**Crystals of space group I4/mmm, density of states near the Fermi level and basal-plane Drude plasma energy**

Table of density of states near the Fermi level and basal-plane Drude plasma energy for 15 crystals of space group I4/mmm. The calculations were done in Quantum ESPRESSO 7.5 with PBEsol. The mean atomic mass is not a calculated result. It follows directly from the formula.

\begin{tabular}{lrrr}
\hline
crystal & DOS within 0.2 eV of the Fermi level (states/eV per atom) & basal-plane Drude plasma energy (eV) & mean atomic mass (u) \\
\hline
Nb2W3 & 0.518 & 7.564 & 147.5 \\
Pt2Sn & 0.351 & 6.976 & 169.6 \\
Pt2Si & 0.249 & 6.037 & 139.4 \\
Ta2CuRu & 0.708 & 5.838 & 131.6 \\
Pt2Ge & 0.266 & 5.823 & 154.3 \\
Ti2W3 & 1.171 & 5.751 & 129.5 \\
AlRe2 & 0.448 & 5.128 & 133.1 \\
Al3Os2 & 0.400 & 5.102 & 92.3 \\
TiGa3 & 0.355 & 4.826 & 64.3 \\
BaAl4 & 0.267 & 4.417 & 49.1 \\
YIr2Si2 & 0.342 & 3.838 & 105.9 \\
HfCu2Si2 & 0.258 & 3.664 & 72.4 \\
LiTi2 & 0.779 & 3.530 & 34.2 \\
YFe2Si2 & 0.889 & 3.397 & 51.4 \\
WGe2 & 0.279 & 2.909 & 109.7 \\
\hline
\end{tabular}

- In most cases the crystal with the higher basal-plane Drude plasma energy also has the higher mean atomic mass.
- Not every pair follows it. For BaAl4 the basal-plane Drude plasma energy is 4.417 eV and for WGe2 it is 2.909 eV, but the mean atomic mass of BaAl4 (49.1 u) is lower than that of WGe2 (109.7 u).
- The basal-plane Drude plasma energy of Nb2W3 is highest in the table at 7.564 eV, while that of WGe2 is lowest at 2.909 eV.